### Computed defect formation energy and gap between filled and empty levels of point defects in crystals that contain aluminium

This table collects calculated defect formation energy and gap between filled and empty levels for 9 point defects in crystals that contain aluminium. The calculations used PBEsol and were carried out in VASP 6.6.1.

```
crystal	crystal structure	defect	defect formation energy (eV)	gap between filled and empty levels (eV)
Sc2AlGaN4	I-4	Ga-on-Al antisite, cell of 32 atoms	1.750	2.70
AlGa2Sb3	Pm	Sb vacancy (site 4 of 6), cell of 23 atoms	2.659	0.00
Al3InAs3P	Amm2	As-on-In antisite, cell of 32 atoms	1.725	0.29
Al2In2BAs5	Cm	As-on-Al antisite (site 2 of 2), cell of 30 atoms	2.101	0.07
Al4SnO8	C2/m	Al vacancy (4-fold site), cell of 25 atoms	12.402	0.00
Al4Ga2As3P3	Pm	Ga-on-Al antisite (site 1 of 4), cell of 24 atoms	0.318	1.19
Al4AsP3	I-42m	P-on-As antisite, −0.5% biaxial strain in the (001) plane, cell of 40 atoms	-0.302	1.27
Al5Ga3Te4Se4	–	Ga-on-Se antisite (site 1 of 3), sheet, cell of 32 atoms	3.163	0.00
Ba2TaAlO6	P4/mmm	Ta vacancy, cell of 39 atoms	15.099	0.00
```

Crystals with a larger gap between filled and empty levels tend to have a lower defect formation energy, though not without exception. The Ga-on-Al antisite in Sc2AlGaN4 is an exception to this: its gap between filled and empty levels is larger than that of the Ga-on-Al antisite in Al4Ga2As3P3 (2.70 eV against 1.19 eV), yet its defect formation energy is higher (1.750 eV against 0.318 eV). A mean defect formation energy of 0.961 eV is found for the 4 crystals that contain arsenic. The other crystals average 7.015 eV. Across the table, the Ta vacancy in Ba2TaAlO6 is at the top end of the defect formation energy range with 15.099 eV, and the P-on-As antisite in Al4AsP3 is at the bottom end with -0.302 eV.

Only neutral defects are considered, and atoms are exchanged with the pure elements in the energies given.